The values below are maximum shift of a host atom and defect formation energy of 17 point defects in crystals that contain aluminium, computed with MACE-MPA-0 as implemented in MACE.

| crystal | crystal structure | defect | max. shift of a host atom (Å) | defect formation energy (eV) |
|---|---|---|---|---|
| Al3NiPtRh | P4mm | Ni vacancy, cell of 23 atoms | 0.086 | 1.17 |
| Ti2AlN3 | C2/m | Al vacancy, cell of 35 atoms | 0.155 | 0.62 |
| Y2AlSi2 | Immm | Al vacancy, cell of 34 atoms | 0.069 | 1.70 |
| Al2PN | P3m1 | Al vacancy (4-fold site), cell of 35 atoms | 0.528 | 2.61 |
| GaAlN2 | Cm | Ga vacancy (site 1 of 3), cell of 35 atoms | 0.237 | 6.40 |
| Al4GaSb5 | R3m | Ga interstitial, cell of 41 atoms | 0.088 | 1.17 |
| Al7Sb3As4 | R3m | As-on-Sb antisite (site 3 of 3), cell of 42 atoms | 0.163 | -0.73 |
| AlGa2In3N6 | P31m | N vacancy (next to 1 Ga and 3 In), cell of 35 atoms | 0.222 | 0.99 |
| ScAlO3 | R3c | O vacancy, cell of 39 atoms | 0.193 | 6.39 |
| InAlSb2 | P-4m2 | Al interstitial, cell of 33 atoms | 0.163 | 1.46 |
| Al3AsP2 | P3m1 | P-on-Al antisite (next to 4 P), cell of 24 atoms | 0.091 | 2.75 |
| AlIn2N3 | Cm | N vacancy (site 4 of 6), cell of 23 atoms | 0.210 | 0.74 |
| Al3Ga2InP6 | Cm | In-on-Ga antisite (site 2 of 2), cell of 36 atoms | 0.146 | 0.55 |
| Al2Pt | antifluorite | Pt vacancy, cell of 47 atoms | 0.052 | 0.84 |
| Al4Co2NiIr | Pmm2 | Al vacancy (next to 2 Co, 4 Ir and 2 Ni), cell of 31 atoms | 0.049 | 2.56 |
| Al2GaIn2As5 | R3m | As vacancy (next to 3 Al and 1 In), cell of 29 atoms | 0.996 | 2.86 |
| MgAlAg2 | Heusler | Ag vacancy, cell of 31 atoms | 0.210 | 0.58 |

The defect formation energy ranges from -0.73 eV for the As-on-Sb antisite in Al7Sb3As4 to 6.40 eV for the Ga vacancy in GaAlN2. Sorting by maximum shift of a host atom gives no clear order in defect formation energy.

Each defect is neutral, and its energy is defined by exchange of atoms with the pure elements.